This table holds calculated density and band gap for 9 crystals of space group Immm that contain oxygen. The method is LDA, and the program is Quantum ESPRESSO 7.5.

```json
[
  {"crystal": "Ba2CuO3", "density (g/cm³)": 6.593, "band gap (eV)": 0.0},
  {"crystal": "Mg4HgO5", "density (g/cm³)": 6.169, "band gap (eV)": 0.8},
  {"crystal": "SiSn3O8", "density (g/cm³)": 6.569, "band gap (eV)": 1.7},
  {"crystal": "Zr2GeSnO8", "density (g/cm³)": 6.042, "band gap (eV)": 1.9},
  {"crystal": "Mg4CdO5", "density (g/cm³)": 4.880, "band gap (eV)": 2.4},
  {"crystal": "Zr2HfTiO8", "density (g/cm³)": 6.352, "band gap (eV)": 2.6},
  {"crystal": "Mg4ZnO5", "density (g/cm³)": 4.433, "band gap (eV)": 3.5},
  {"crystal": "Si3SnO8", "density (g/cm³)": 5.253, "band gap (eV)": 3.9},
  {"crystal": "CaMg4O5", "density (g/cm³)": 3.643, "band gap (eV)": 4.4}
]
```

Band gap ranges from 0.0 eV for Ba2CuO3 to 4.4 eV for CaMg4O5. By and large, the crystals with the larger band gap are those with the lower density. Against this tendency, the band gap of Zr2HfTiO8 exceeds that of Zr2GeSnO8 (2.6 eV against 1.9 eV), while its density is higher: 6.352 g/cm³ against 6.042 g/cm³. Replacing one element by its heavier group neighbours lowers the band gap each time: Mg4ZnO5 3.5 eV, Mg4CdO5 2.4 eV, Mg4HgO5 0.8 eV.